Here 13 films that contain indium are compared by their minimum direct gap and ionisation energy, each value calculated with WC as implemented in GPAW 26.7.0. Before these calculations, all structures were relaxed with a different method, PBEsol.

```
crystal          crystal structure    film  minimum direct gap (eV)  ionisation energy (eV)
InCu3O2(0001)                 R-3m  13.0 Å                      0.3                    4.29
In2AsN(11-20)                  R3m   7.7 Å                      0.5                    4.74
InSb(110)              zinc blende  11.5 Å                      0.7                    4.42
InCuSe2(110)                 I-42d   8.2 Å                      0.7                    4.88
Al2GaIn2P5(010)                 Cm   6.0 Å                      0.8                    5.44
Ga2InP3(010)                  Imm2   5.9 Å                      0.8                    5.36
GaIn2P3(010)                  Imm2   6.1 Å                      1.0                    5.05
Ga3InSbAs3(010)                 Cm   8.3 Å                      1.1                    4.90
AlIn2Sb3(100)                I-4m2   4.5 Å                      1.1                    4.74
GaIn2As2P(010)                  Cm   8.3 Å                      1.2                    4.99
GaInS2(100)                 Pmn2_1   7.5 Å                      1.4                    5.83
AlIn3P4(11-20)                P3m1  10.2 Å                      1.5                    5.39
AlGaInP3(11-20)               P3m1   7.9 Å                      1.5                    5.43
```

The ionisation energy ranges from 4.29 eV for InCu3O2(0001) up to 5.83 eV for GaInS2(100). Minimum direct gap and ionisation energy tend to move together here, a larger minimum direct gap mostly coming with a higher ionisation energy. Against the tendency, GaIn2As2P(010) combines a larger minimum direct gap than Al2GaIn2P5(010) (1.2 eV against 0.8 eV) with an ionisation energy that is lower (4.99 eV against 5.44 eV). The 7 crystals that contain gallium have a mean ionisation energy of 5.29 eV. The others average 4.74 eV.